**Change in volume per atom and density of states near the Fermi level, zinc-doped crystals that contain silicon**

Calculated with PBE in the unnamed plane-wave code: change in volume per atom and density of states near the Fermi level for 10 zinc-doped crystals that contain silicon.

```
crystal      crystal structure                                                               defect  change in volume (%)  DOS within 0.4 eV of the Fermi level (states/eV per atom)
TiPt3Si4                    Pm                                           Zn-doped, cell of 32 atoms                  0.47                                                       0.50
VSi2                    P6_422                                           Zn-doped, cell of 27 atoms                  0.83                                                       0.46
Nb6AlSiC4                P-6m2                                           Zn-doped, cell of 48 atoms                 −0.02                                                       0.37
Pt2Si3                P6_3/mmc                                           Zn-doped, cell of 30 atoms                  0.41                                                       0.30
Co2NiSi6                 P-3m1                                           Zn-doped, cell of 36 atoms                  0.82                                                       0.29
NiPdSi2                 Pmn2_1                                           Zn-doped, cell of 32 atoms                  0.21                                                       0.28
Pt4Si3Ge                    Pm                                           Zn-doped, cell of 32 atoms                 −0.07                                                       0.24
ZrSi2                     Cmcm  Zn-doped, +1.2% biaxial strain in the (001) plane, cell of 30 atoms                  0.13                                                       0.23
Pt3IrSi4                    Pm                                           Zn-doped, cell of 32 atoms                  0.19                                                       0.22
Pd4Pt2Si2Ge               Amm2                                           Zn-doped, cell of 36 atoms                 −0.57                                                       0.18
```

- Zn-doped TiPt3Si4 has the highest density of states near the Fermi level at 0.50 states/eV per atom. Zn-doped Pd4Pt2Si2Ge has the lowest density of states near the Fermi level at 0.18 states/eV per atom.
- On the whole, change in volume per atom follows density of states near the Fermi level: the higher the density of states near the Fermi level, the larger the change in volume per atom, with exceptions.
- Compare Zn-doped Nb6AlSiC4 and Zn-doped NiPdSi2. Zn-doped Nb6AlSiC4 has a higher density of states near the Fermi level (0.37 states/eV per atom vs 0.28 states/eV per atom), but its change in volume per atom is smaller: −0.02 % vs 0.21 %.
- Zn-doped Pt4Si3Ge and Zn-doped Pt3IrSi4 give another counterexample. The density of states near the Fermi level of Zn-doped Pt4Si3Ge, 0.24 states/eV per atom, is higher than the 0.22 states/eV per atom of Zn-doped Pt3IrSi4, while the change in volume per atom of Zn-doped Pt4Si3Ge, −0.07 %, is smaller than the 0.19 % of Zn-doped Pt3IrSi4.